The 11 films that contain titanium in the table below are compared by their work function and density of states near the Fermi level. Every entry is a calculated value, obtained with LDA as implemented in Quantum ESPRESSO.

| crystal | crystal structure | film | work function (eV) | DOS within 0.2 eV of the Fermi level (states/eV per atom) |
|---|---|---|---|---|
| Ti3Pb(0001) | P6_3/mmc | 9.4 Å | 4.504 | 1.5 |
| TiClF(11-20) | P6_3/mmc | 4.0 Å | 4.418 | 1.3 |
| TiAl3(100) | I4/mmm | 3.8 Å | 4.431 | 1.1 |
| TiVCo2Si2(010) | P2_1/m | 3.6 Å | 4.798 | 1.0 |
| HfTiGe2(010) | Amm2 | 5.6 Å | 4.317 | 0.9 |
| Ti3AlCu2(010) | Pmmn | 12.5 Å | 4.000 | 0.9 |
| TiTaSi4(001) | – | 8 Å, Ta at the surface | 4.430 | 0.7 |
| Ti2AlSi3(010) | – | 8 Å, Al at the surface | 4.550 | 0.7 |
| HfTiN2(11-20) | P-6m2 | 6.0 Å | 4.010 | 0.7 |
| TiSi2(010) | – | 8 Å, Si at the surface | 4.748 | 0.5 |
| HfTi2CN2(10-10) | P-3m1 | 8.0 Å | 4.251 | 0.4 |

No consistent connection between work function and density of states near the Fermi level can be read from these values. A close match in work function does not guarantee a close match in density of states near the Fermi level. TiClF(11-20) and TiTaSi4(001) lie at 4.418 eV and 4.430 eV in the one, yet at 1.3 states/eV per atom and 0.7 states/eV per atom in the other. The density of states near the Fermi level ranges from 0.4 states/eV per atom for HfTi2CN2(10-10) to 1.5 states/eV per atom for Ti3Pb(0001).